Crystals that contain zinc: band gaps

The 10 crystals that contain zinc in the table are listed with their band gaps. These were obtained from calculations with LDA in VASP 6.6.1. The structures used here are those relaxed with r2SCAN. The column of mean atomic mass is derived from the formula and is not a result of the calculations.

| crystal | band gap (eV) | mean atomic mass (u) |
|---|---|---|
| ZnCN2 (R-3m) | 1.97 | 26.4 |
| Zn4SiSnO8 (F-43m) | 1.38 | 38.3 |
| Zn8SO7 (P3m1) | 0.64 | 41.7 |
| Zn3SiGe2C3S3 (P31m) | 1.35 | 41.8 |
| ZnS (wurtzite) | 1.98 | 48.7 |
| SrZn2N2 (P2/m) | 0.00 | 49.3 |
| Zn2SeS (R-3m) | 0.00 | 60.4 |
| Zn3HgS4 (Pm) | 0.93 | 65.6 |
| ZnCu2SnSe3S (Cm) | 0.00 | 72.5 |
| ZnSb (Pbca) | 0.00 | 93.6 |

In most cases, a crystal whose band gap is larger has a lower mean atomic mass. Compare ZnS with Zn4SiSnO8: the band gap is 1.98 eV and 1.38 eV, so ZnS has the larger band gap. The mean atomic mass of ZnS (48.7 u) is nevertheless higher than that of Zn4SiSnO8 (38.3 u).